### Table of Young's modulus, volume per atom and maximum zone-centre phonon frequency without LO shift for crystals that contain bismuth

Below are 13 crystals that contain bismuth with their Young's modulus, volume per atom and maximum zone-centre phonon frequency without LO shift, each calculated with PET-OMAD-S using UPET 0.3.1.

```
crystal         structure  Young's modulus (GPa)  volume per atom (Å³)  max. phonon at Γ, no LO shift (cm⁻¹)
Ca4Au2PbBi           R-3m                     45                26.070                                   183
AgBiTe2              R-3m                     49                28.153                                   117
NaBiSe2              R-3m                     54                26.399                                   164
K2Be2BiAs           P-6m2                     59                25.496                                   549
Al2In2BiAs3          Amm2                     60                27.508                                   331
AlGaBiAs       I2_12_12_1                     69                26.881                                   333
Ga3BiP2             I-4m2                     78                23.427                                   329
PdBiSe              P2_13                     82                22.046                                   179
Y4InPd4Bi            P4/m                     87                21.664                                   177
YPdBi        half-Heusler                    106                24.253                                   162
Ti2TaBi            P4/mmm                    106                18.563                                   219
TaNbBi2                Pc                    114                22.414                                   219
TaNbBi2              Imm2                    116                22.403                                   215
```

TaNbBi2 (Imm2) has the highest Young's modulus in the table (116 GPa), and Ca4Au2PbBi has the lowest (45 GPa). Volume per atom and Young's modulus mostly move in opposite directions here. Compare Al2In2BiAs3 and Ca4Au2PbBi: the volume per atom is 27.508 Å³ against 26.070 Å³, the Young's modulus 60 GPa against 45 GPa, so Al2In2BiAs3 combines a larger volume per atom with a Young's modulus that is higher. Another pair runs against the tendency: TaNbBi2 (Pc) has the larger volume per atom (22.414 Å³, against 21.664 Å³ for Y4InPd4Bi) but the higher Young's modulus (114 GPa, against 87 GPa). For PdBiSe and TaNbBi2 (Imm2), the volume per atom is close (22.046 Å³, 22.403 Å³), while the Young's modulus is not (82 GPa, 116 GPa).